# Effective electron masses of crystals of space group R3m

We report the effective electron masses of 15 crystals of space group R3m, calculated at the r2SCAN level with GPAW 26.7.0. The geometries used here come from earlier relaxations with PBEsol. Mean atomic masses are taken from the chemical formulas rather than from the calculations.

```
crystal    electron mass (mₑ)  mean atomic mass (u)
MgGeN2                  0.151                  31.2
ZrTiPb2O6               1.287                  64.9
BaTiO3                  1.086                  46.6
ScGaO3                  0.299                  32.5
AlGaO3                  0.310                  28.9
HfTiPb2O6               1.228                  73.7
B12SbP                  0.334                  20.2
AlInO3                  0.290                  38.0
CuTeCN                  0.649                  54.3
GaAlN2                  0.240                  31.2
AlBP2                   0.324                  24.9
TiSnPb2O6               0.991                  67.7
CsLiTa2O6               0.728                  59.8
Al2AsP                  0.322                  40.0
TaCu3SeS3               1.160                  68.3
```

As a general tendency, the effective electron mass is larger in crystals whose mean atomic mass is higher. For AlInO3 and B12SbP the pattern is reversed: AlInO3 leads in mean atomic mass (38.0 u against 20.2 u), yet its effective electron mass is smaller (0.290 mₑ against 0.334 mₑ). ScGaO3 and AlBP2 do not follow the tendency either, since ScGaO3 has the higher mean atomic mass (32.5 u vs. 24.9 u) while its effective electron mass is smaller than that of AlBP2 (0.299 mₑ vs. 0.324 mₑ). The effective electron mass is largest for ZrTiPb2O6 (1.287 mₑ) and smallest for MgGeN2 (0.151 mₑ). For the 4 crystals that contain titanium, the effective electron mass averages 1.148 mₑ. The other crystals average 0.437 mₑ.